**Crystals of three elements compared by mean nearest-neighbour distance and maximum atomic spin moment**

This section collects mean nearest-neighbour distance and maximum atomic spin moment for 11 crystals of three elements. The values are results of PBEsol calculations carried out with the unnamed code. The mean atomic mass listed in the table is not a calculated result. It follows directly from the chemical formula.

| crystal | structure | mean nearest-neighbour distance (Å) | mean atomic mass (u) | max. spin moment of an atom (μB) |
|---|---|---|---|---|
| Al2NiPt5 | I4/mmm | 2.694 | 136.01 | 0.31 |
| CeGa3Pt | I-4m2 | 2.615 | 108.87 | 0.43 |
| Al4CoNi3 | P4/mmm | 2.467 | 42.87 | 0.49 |
| NbVSe4 | P2_1/c | 2.487 | 76.62 | 1.21 |
| TiCo2Cu | P3m1 | 2.464 | 57.32 | 1.63 |
| Co3Ni4Cu3 | P3m1 | 2.439 | 60.22 | 1.76 |
| LaCrO3 | cubic perovskite | 2.082 | 47.78 | 2.19 |
| Ga2CoO4 | spinel | 1.971 | 37.48 | 2.34 |
| ErPt2Si2 | I4/mmm | 2.531 | 122.72 | 2.53 |
| Fe6AgPt | P4/mmm | 2.597 | 79.75 | 2.66 |
| BaMn2In2 | I4/mmm | 2.904 | 95.37 | 3.86 |

The mean nearest-neighbour distance ranges from 1.971 Å for Ga2CoO4 to 2.904 Å for BaMn2In2. There is a general tendency for the mean nearest-neighbour distance to be larger in crystals whose mean atomic mass is higher. An exception is found in Co3Ni4Cu3 and Al4CoNi3. The mean atomic mass is 60.22 u for Co3Ni4Cu3 and 42.87 u for Al4CoNi3, so Co3Ni4Cu3 has the higher mean atomic mass, while its mean nearest-neighbour distance, 2.439 Å, is smaller than that of Al4CoNi3, 2.467 Å.